The table below lists the density and formation energy of 12 crystals that contain oxygen. All values were calculated with PBE in Quantum ESPRESSO 7.5.

```
crystal                   density (g/cm³)  formation energy (eV/atom)
Ta2O5 (Cmmm)                        7.418                       −2.84
MgCd4O5 (R-3m)                      7.158                       −1.30
In2O3 (C2/m)                        6.748                       −1.50
TiIn2MoO6 (P4/mmm)                  6.241                       −1.78
Sr2RuMoO6 (I4/m)                    6.221                       −2.16
ZnCd2SnO4 (Pmm2)                    6.019                       −1.11
Sr2ZrRuO6 (Pmna)                    5.782                       −2.50
Sr3TiMoO7 (I4mm)                    5.346                       −2.78
Cu2GeO4 (I-42m)                     5.120                       −0.89
Mg2CuGeO4 (Cm)                      4.832                       −1.64
Li2NbVO6 (R-3)                      4.180                       −2.36
MgVO3 (cubic perovskite)            3.886                       −2.15
```

- Of the crystals in the table, Cu2GeO4 has the highest formation energy, at −0.89 eV/atom, and Ta2O5 has the lowest formation energy, at −2.84 eV/atom.
- Knowing the formation energy of a crystal here does not say much about its density.
- The 3 crystals that contain strontium have a mean formation energy of −2.48 eV/atom, while the others have a mean formation energy of −1.73 eV/atom.
- Sr2RuMoO6 and MgVO3 are almost equal in formation energy, at −2.16 eV/atom and −2.15 eV/atom, yet they differ clearly in density, which is 6.221 g/cm³ for Sr2RuMoO6 and 3.886 g/cm³ for MgVO3.

These results do not show whether each crystal can be produced in practice, and some of the structures exist only on paper.